Crystals that contain mercury compared by mean nearest-neighbour distance, band gap and density

Using SIESTA at the PBE+SOC level, we computed the mean nearest-neighbour distance, band gap and density of 8 crystals that contain mercury. The table collects these results. The mean atomic mass in the table is not a result of the calculations. It follows from the formula alone.

| crystal | structure | mean nearest-neighbour distance (Å) | band gap (eV) | mean atomic mass (u) | density (g/cm³) |
|---|---|---|---|---|---|
| HgSnTeSe | Pmm2 | 2.88 | 0.0 | 131.47 | 7.308 |
| Cs2CdHgF6 | Fm-3m | 2.47 | 2.0 | 69.28 | 5.919 |
| HgTe | rock salt | 3.02 | 0.0 | 164.09 | 9.853 |
| CaHgAsI | Pmm2 | 2.78 | 1.2 | 110.62 | 4.593 |
| CsHgF3 | cubic perovskite | 2.50 | 1.0 | 78.10 | 6.605 |
| K2HgO2 | I4/mmm | 2.27 | 2.0 | 62.16 | 4.885 |
| Cs2CdHgCl6 | Fm-3m | 2.89 | 0.8 | 79.15 | 4.276 |
| Cs2CdHgH6 | Fm-3m | 2.32 | 0.0 | 58.49 | 6.021 |

In most cases, the crystal with the larger mean nearest-neighbour distance also has the higher mean atomic mass. Compare Cs2CdHgCl6 with HgSnTeSe. Although Cs2CdHgCl6 has the larger mean nearest-neighbour distance of the two (2.89 Å against 2.88 Å), its mean atomic mass of 79.15 u is lower than the 131.47 u of HgSnTeSe. With a mean nearest-neighbour distance of 2.88 Å and 2.89 Å, HgSnTeSe and Cs2CdHgCl6 are almost alike in this respect. Their mean atomic mass is not: 131.47 u against 79.15 u. No crystal in the table exceeds HgTe in mean nearest-neighbour distance (3.02 Å), and none falls below K2HgO2 (2.27 Å).